Calculated mean nearest-neighbour distance, minimum direct gap and ionisation energy of films that contain phosphorus

This table contains 9 films that contain phosphorus. Their mean nearest-neighbour distance, minimum direct gap and ionisation energy were not taken from experiment but calculated with PBEsol in VASP.

| crystal | crystal structure | film | mean nearest-neighbour distance (Å) | minimum direct gap (eV) | ionisation energy (eV) |
|---|---|---|---|---|---|
| Al2PN(11-20) | P3m1 | 6.9 Å | 1.96 | 1.483 | 5.30 |
| Al5AsP2N2(11-20) | R3m | 5.4 Å | 2.10 | 0.537 | 5.19 |
| AlGa2AsP2(100) | I-4m2 | 3.9 Å | 2.31 | 1.763 | 5.46 |
| AlGa2InP4(010) | Cm | 3.9 Å | 2.31 | 2.020 | 5.79 |
| AlGa3As2P2(11-20) | R3m | 7.9 Å | 2.37 | 1.485 | 5.26 |
| ZnSnP2(110) | I-42d | 8.0 Å | 2.38 | 1.107 | 5.16 |
| Al4GaSb2P3(11-20) | R3m | 4.1 Å | 2.39 | 1.790 | 5.51 |
| Ga5As2P3(100) | C2 | 13.1 Å | 2.40 | 1.034 | 4.95 |
| In5SbAs3P(11-20) | R3m | 6.5 Å | 2.62 | 0.543 | 4.92 |

At the upper end of the range of ionisation energy lies AlGa2InP4(010) with 5.79 eV. At the lower end lies In5SbAs3P(11-20) with 4.92 eV. The minimum direct gap and the ionisation energy largely increase together: the higher the ionisation energy, the larger the minimum direct gap in most cases. An exception to this tendency is Al5AsP2N2(11-20): its ionisation energy is higher than that of Ga5As2P3(100) (5.19 eV against 4.95 eV), yet its minimum direct gap is smaller (0.537 eV against 1.034 eV).